## Crystals that contain gadolinium: calculated elastic constant C11, volume per atom and elastic constant C44

The table lists the elastic constant C11, volume per atom and elastic constant C44 of 8 crystals that contain gadolinium, calculated with MACE-MPA-0 in MACE.

| crystal | structure | C11 (GPa) | volume per atom (Å³) | C44 (GPa) |
|---|---|---|---|---|
| KGdSn2O6 | P4/mmm | 276.9 | 13.5 | 75 |
| GdNi3B | Pm-3m | 240.3 | 13.2 | 6 |
| GdLuIn2 | Heusler | 57.8 | 26.5 | 35 |
| GdMn | CsCl type | 73.8 | 22.1 | 32 |
| GdCdHg | P6_3/mmc | 121.0 | 25.0 | 26 |
| GdLuO3 | P3m1 | 251.4 | 13.5 | 75 |
| GdSeS | P4/nmm | 136.3 | 21.8 | 37 |
| GdYO2 | R3m | 135.4 | 19.2 | 26 |

The elastic constant C11 ranges from 57.8 GPa for GdLuIn2 to 276.9 GPa for KGdSn2O6. Across the table, volume per atom and elastic constant C11 tend to run in opposite directions: crystals with a larger volume per atom mostly have a lower elastic constant C11.

KGdSn2O6 and GdNi3B run counter to this trend. The volume per atom is 13.5 Å³ for KGdSn2O6 and 13.2 Å³ for GdNi3B, whereas the elastic constant C11 is 276.9 GPa and 240.3 GPa, so that the elastic constant C11 of KGdSn2O6 is higher despite its larger volume per atom. The 3 crystals that contain oxygen have a mean elastic constant C11 of 221.2 GPa, the others one of 125.8 GPa.